# Mean nearest-neighbour distance, density and band gap for a set of crystals that contain caesium

The table lists the mean nearest-neighbour distance, density and band gap of 8 crystals that contain caesium, calculated with PBE in SIESTA 5.4.2. Unlike the other columns, the mean atomic mass is fixed by the formula.

```
crystal             mean nearest-neighbour distance (Å)  density (g/cm³)  band gap (eV)  mean atomic mass (u)
CsH (CsCl type)                                    3.32            3.936           2.63                  67.0
Cs2MnS2 (Ibam)                                     2.89            3.876           1.32                  77.0
CsKCr4As4 (C2/m)                                   2.63            5.376           0.00                  68.0
CsNaCd8Bi6 (Pmmm)                                  3.14            7.168           0.00                 144.3
CsLiMoO4 (Cm)                                      1.96            3.046           3.73                  42.8
Cs2LiInI6 (P4/mmm)                                 3.15            4.471           0.00                 114.9
Cs2AlInCl6 (Fm-3m)                                 2.72            3.298           2.76                  62.0
CsNa2BO3 (Pmmn)                                    1.91            3.786           3.31                  34.0
```

Crystals with a larger band gap mostly have a lower density. CsH goes against this: its band gap is larger than that of Cs2MnS2 (2.63 eV against 1.32 eV), yet its density is higher (3.936 g/cm³ against 3.876 g/cm³).